We report the change in volume per atom and distance to the site's neighbours of 17 point defects in crystals that contain oxygen. The values were obtained from PBE+D3(BJ) calculations in CP2K.

\begin{tabular}{lrrrr}
\hline
crystal & crystal structure & defect & change in volume (\%) & mean distance to neighbours (Å) \\
\hline
NaNO3 & R-3c & 25\% Ge & 4.35 & 1.7154 \\
K2Si2Pb2O7 & P-3 & N-doped, cell of 26 atoms & 0.57 & 1.7318 \\
SiO2 & rutile & 12.5\% N, +1\% biaxial strain in the (001) plane & 1.01 & 1.8175 \\
K3BiO3 & P2\_13 & As-doped, cell of 28 atoms & -1.93 & 1.8210 \\
CaLi2GeSO3 & Cm & Ga-doped, cell of 32 atoms & -0.18 & 1.8681 \\
Zn2In2CdO6 & R3m & 16.7\% Ga & 0.00 & 1.8960 \\
Al2O3 & R-3c & Ga-doped, cell of 40 atoms & 1.04 & 1.9968 \\
SnSiO4 & Cmmm & 12.5\% Ga & 1.83 & 2.0029 \\
AgO & P4\_2/mmc & 25\% B, −0.8\% biaxial strain in the (001) plane & -0.45 & 2.1095 \\
MgGa4CdO8 & F-43m & 25\% Sn & 7.91 & 2.1695 \\
MgO & rock salt & 12.5\% F & 6.33 & 2.2244 \\
CdSn5O6 & Pm & 16.7\% N & -1.82 & 2.2269 \\
SiGeN2O & Cm & S-doped, cell of 30 atoms & 2.77 & 2.2734 \\
Na2CaOF2 & P4/mmm & K-doped, +1\% biaxial strain in the (001) plane, cell of 24 atoms & 0.78 & 2.4623 \\
Mg2SO & P4/mmm & Cl-doped, +0.5\% biaxial strain in the (001) plane, cell of 32 atoms & 1.26 & 2.4696 \\
BaO2 & I4/mmm & Sr-doped, cell of 24 atoms & -1.88 & 2.7040 \\
K3GaO3 & C2/m & Ba-doped, cell of 28 atoms & 3.62 & 2.7750 \\
\hline
\end{tabular}

The change in volume per atom does not follow the distance to the site's neighbours in any clear way here. A mean change in volume per atom of 5.17 % is found for the 3 crystals that contain magnesium, while the other crystals average 0.69 %.

A similar distance to the site's neighbours does not guarantee a similar change in volume per atom. MgO with 12.5% F and CdSn5O6 with 16.7% N have a distance to the site's neighbours of 2.2244 Å and 2.2269 Å but a change in volume per atom of 6.33 % and -1.82 %. MgGa4CdO8 with 25% Sn shows the largest change in volume per atom, 7.91 %. At the other end, As-doped K3BiO3 has the smallest change in volume per atom, -1.93 %.